Worked example: mean nearest-neighbour distance, density and effective hole mass for crystals of space group I4mm that contain sulfur

The mean nearest-neighbour distance, density and effective hole mass of 12 crystals of space group I4mm that contain sulfur are given below. These values come from calculations with PBEsol in VASP 6.6.1.

| crystal | mean nearest-neighbour distance (Å) | density (g/cm³) | hole mass (mₑ) |
|---|---|---|---|
| Pb5TeSe2S2 | 2.9147 | 8.06 | 0.201 |
| LaLuMgS4 | 2.4825 | 5.15 | 0.734 |
| Ba2SrSc2S6 | 2.5990 | 3.69 | 0.592 |
| Ba2Ca2BiAsS | 2.9535 | 4.80 | 0.198 |
| ScBiSO2 | 2.3220 | 6.83 | 0.642 |
| MgSnPb3S5 | 2.6970 | 6.38 | 0.198 |
| Th4SeS3O4 | 2.5803 | 9.15 | 0.387 |
| Pb5Te2SeS2 | 2.9294 | 8.00 | 0.258 |
| Mg5TeSe2S2 | 2.5964 | 3.84 | 0.458 |
| Ca2Pb2BiSbS | 2.8341 | 6.54 | 0.381 |
| Th4Se3SO4 | 2.6086 | 9.52 | 0.352 |
| MgSnPbS3 | 2.5974 | 5.39 | 0.185 |

The density ranges from 3.69 g/cm³ for Ba2SrSc2S6 to 9.52 g/cm³ for Th4Se3SO4. So Th4Se3SO4 has the highest value, and Ba2SrSc2S6 has the lowest. Does the density follow the effective hole mass? For these crystals, no clear pattern emerges. The effective hole mass hardly separates Pb5TeSe2S2 from Ba2Ca2BiAsS: 0.201 mₑ against 0.198 mₑ. The density separates them clearly: 8.06 g/cm³ against 4.80 g/cm³.